**Table of point defects in crystals that contain sulfur with change in volume per atom, distance to the site's neighbours and maximum gap near the Fermi level**

The table below lists the change in volume per atom, distance to the site's neighbours and maximum gap near the Fermi level of 8 point defects in crystals that contain sulfur, all calculated with PBE+D3(BJ) in VASP.

| crystal | crystal structure | defect | change in volume (%) | mean distance to neighbours (Å) | max. gap near the Fermi level (eV) |
|---|---|---|---|---|---|
| Sn2SeS3 | C2/m | 8.33% As | 0.50 | 2.733 | 0.2 |
| HfSeS | P3m1 | 11.1% Ga, +1% biaxial strain in the (0001) plane | -1.03 | 2.580 | 0.4 |
| Zr2HfS6 | C2/m | 25% Sb | 1.46 | 2.594 | 0.4 |
| HfS2 | CdI2 type | 5.56% Cl | -0.10 | 2.667 | 1.0 |
| W2Se3S | Pmn2_1 | 16.7% Sb | 2.40 | 2.828 | 0.5 |
| MoSeS | R3m | 14.3% Sb | 0.22 | 2.740 | 0.5 |
| Sn2Se3S | P3m1 | Bi-doped, cell of 24 atoms | 1.63 | 2.866 | 0.2 |
| WMoS4 | P-6m2 | Re-doped, cell of 24 atoms | -0.48 | 2.389 | 0.6 |

If you sort by change in volume per atom, W2Se3S with 16.7% Sb comes out on top with 2.40 % and HfSeS with 11.1% Ga at the bottom with -1.03 %. Change in volume per atom and distance to the site's neighbours broadly move in the same direction in this set: a larger change in volume per atom tends to come with a larger distance to the site's neighbours. Zr2HfS6 with 25% Sb and MoSeS with 14.3% Sb go against the trend. The change in volume per atom is larger for Zr2HfS6 with 25% Sb (1.46 % versus 0.22 %), but the distance to the site's neighbours of Zr2HfS6 with 25% Sb (2.594 Å) is smaller than that of MoSeS with 14.3% Sb (2.740 Å).